**Films that contain zirconium: surface energy and mean nearest-neighbour distance**

VASP calculations with r2SCAN supplied the surface energy and mean nearest-neighbour distance of the 9 films that contain zirconium tabulated below.

| crystal | crystal structure | film | surface energy (J/m²) | mean nearest-neighbour distance (Å) |
|---|---|---|---|---|
| ZrTiN2(11-20) | R-3m | 4.7 Å | 2.9 | 2.1159 |
| ZrVC2(11-20) | R-3m | 9.3 Å | 2.9 | 2.0453 |
| ZrHf2CN(11-20) | R3m | 8.1 Å | 2.7 | 2.1406 |
| ZrO2(010) | P2_1/c | 10.4 Å | 2.6 | 2.0406 |
| ZrSiSe(100) | P4/nmm | 5.4 Å | 1.8 | 2.6554 |
| ZrHf5N6(100) | C2/m | 13.5 Å | 1.6 | 2.2037 |
| ZrAu2(110) | I4/mmm | 12.5 Å | 1.2 | 2.8923 |
| ZrSe2(100) | Pca2_1 | 13.3 Å | 0.8 | 2.6038 |
| ZrSeO(100) | P4/nmm | 3.6 Å | 0.4 | 2.3274 |

Crystals with a higher surface energy tend to have a smaller mean nearest-neighbour distance. Compared with ZrO2(010), ZrTiN2(11-20) has a higher surface energy, 2.9 J/m² against 2.6 J/m². Even so, its mean nearest-neighbour distance of 2.1159 Å is larger than that of ZrO2(010), 2.0406 Å. Averaged over the 3 crystals that contain selenium, the surface energy is 1.0 J/m², against 2.3 J/m² for the rest.